The following table gives the maximum atomic spin moment and mean nearest-neighbour distance for 6 crystals of three elements. These values come from LDA+U calculations carried out in VASP. The mean atomic mass follows from the formula alone and does not depend on the calculations.

| crystal | structure | max. spin moment of an atom (μB) | mean nearest-neighbour distance (Å) | mean atomic mass (u) |
|---|---|---|---|---|
| CrNiF4 | Cmmm | 3.8 | 1.943 | 31.1 |
| SrMnO3 | P6_3/mmc | 2.9 | 2.045 | 38.1 |
| MnNiF4 | Cmmm | 4.7 | 1.966 | 31.6 |
| LiTiTe2 | P-3m1 | 0.9 | 2.816 | 77.5 |
| DyPtBi | half-Heusler | 4.8 | 2.862 | 188.9 |
| BaMnO3 | P6_3/mmc | 2.9 | 2.080 | 48.1 |

The maximum atomic spin moment spans from 0.9 μB for LiTiTe2 to 4.8 μB for DyPtBi. In this table, the mean atomic mass and the maximum atomic spin moment vary largely independently of each other.